**Calculated minimum direct gap and mean nearest-neighbour distance of films that contain zirconium**

All minimum direct gap and mean nearest-neighbour distance values in the following table come from r2SCAN calculations in VASP. The table covers 12 films that contain zirconium.

```json
[
  {"crystal": "ZrHfSe4(010)", "crystal structure": "P2_1/m", "film": "5.9 Å", "minimum direct gap (eV)": 0.85, "mean nearest-neighbour distance (Å)": 2.5942},
  {"crystal": "ZrHfO4(010)", "crystal structure": "Pc", "film": "5.0 Å", "minimum direct gap (eV)": 4.02, "mean nearest-neighbour distance (Å)": 2.0013},
  {"crystal": "SrZrO2(11-20)", "crystal structure": "R3m", "film": "7.3 Å", "minimum direct gap (eV)": 0.20, "mean nearest-neighbour distance (Å)": 2.0993},
  {"crystal": "ZrSiO4(110)", "crystal structure": "I4_1/amd", "film": "4.7 Å", "minimum direct gap (eV)": 4.45, "mean nearest-neighbour distance (Å)": 1.7242},
  {"crystal": "Sr2ZrTiO6(100)", "crystal structure": "I4/m", "film": "5.6 Å", "minimum direct gap (eV)": 4.07, "mean nearest-neighbour distance (Å)": 2.0157},
  {"crystal": "CaZrNi2Sb2(11-20)", "crystal structure": "R3m", "film": "6.5 Å", "minimum direct gap (eV)": 0.25, "mean nearest-neighbour distance (Å)": 2.5722},
  {"crystal": "SrZrO3(001)", "crystal structure": "Pnma", "film": "11.5 Å", "minimum direct gap (eV)": 4.25, "mean nearest-neighbour distance (Å)": 2.1236},
  {"crystal": "ZrGeO4(101)", "crystal structure": "I4_1/a", "film": "4.4 Å", "minimum direct gap (eV)": 3.92, "mean nearest-neighbour distance (Å)": 1.7963},
  {"crystal": "ZrSO(100)", "crystal structure": "P4/nmm", "film": "9.0 Å", "minimum direct gap (eV)": 1.94, "mean nearest-neighbour distance (Å)": 2.2996},
  {"crystal": "ZrS2(100)", "crystal structure": "Pca2_1", "film": "6.4 Å", "minimum direct gap (eV)": 1.63, "mean nearest-neighbour distance (Å)": 2.4259},
  {"crystal": "Zr2HfS6(10-10)", "crystal structure": "P-3m1", "film": "8.1 Å", "minimum direct gap (eV)": 1.61, "mean nearest-neighbour distance (Å)": 2.4432},
  {"crystal": "ZrSeO(100)", "crystal structure": "P4/nmm", "film": "3.6 Å", "minimum direct gap (eV)": 1.88, "mean nearest-neighbour distance (Å)": 2.3274}
]
```

I see a tendency for minimum direct gap and mean nearest-neighbour distance to move in opposite directions, with some exceptions. There are exceptions, such as ZrS2(100) and SrZrO2(11-20): ZrS2(100) has the larger minimum direct gap (1.63 eV against 0.20 eV), yet its mean nearest-neighbour distance is larger (2.4259 Å against 2.0993 Å). The largest mean nearest-neighbour distance in the table belongs to ZrHfSe4(010) (2.5942 Å), the smallest to ZrSiO4(110) (1.7242 Å).